This entry lists 10 crystals that contain oxygen together with their density of states near the Fermi level, net spin moment per atom and degree of spin polarisation near the Fermi level, which I obtained from PBEsol calculations in Quantum ESPRESSO. I used structures relaxed with PBE as input for these calculations. The column with mean atomic mass is taken from the formula, not from any calculation.

| crystal | structure | mean atomic mass (u) | DOS within 0.2 eV of the Fermi level (states/eV per atom) | net moment per atom (μB) | degree of spin polarisation (%) |
|---|---|---|---|---|---|
| Na2CuO2 | Immm | 28.30 | 0.3 | 0.15 | 22 |
| Sr2ZrRuO6 | C2/m | 46.35 | 0.3 | 0.20 | 98 |
| NbRuO4 | Cmmm | 43.00 | 0.6 | 0.15 | 42 |
| La2CrO4 | I4/mmm | 56.26 | 0.4 | 0.39 | 13 |
| LaTiAl2O6 | P4/mmm | 33.67 | 0.2 | 0.10 | 100 |
| YScTi2O6 | P3m1 | 32.56 | 0.4 | 0.19 | 84 |
| Be3CuO4 | Amm2 | 19.32 | 0.3 | 0.12 | 71 |
| NbVO4 | Cmmm | 34.64 | 0.6 | 0.31 | 85 |
| Ba2MnNiO6 | P4/mmm | 48.43 | 1.0 | 0.42 | 4 |
| KLaMoO4 | I4mm | 48.28 | 0.3 | 0.20 | 26 |

- There is a tendency for the mean atomic mass to be higher in crystals whose net spin moment per atom is larger, but it does not hold for every pair.
- An exception I find is Na2CuO2, whose net spin moment per atom (0.15 μB) is larger than that of LaTiAl2O6 (0.10 μB) while its mean atomic mass (28.30 u) is lower than that of LaTiAl2O6 (33.67 u).
- In this set the net spin moment per atom is smallest for LaTiAl2O6 (0.10 μB) and largest for Ba2MnNiO6 (0.42 μB).

I cannot tell from these calculations whether every one of these crystals can be made. Some are known only on paper.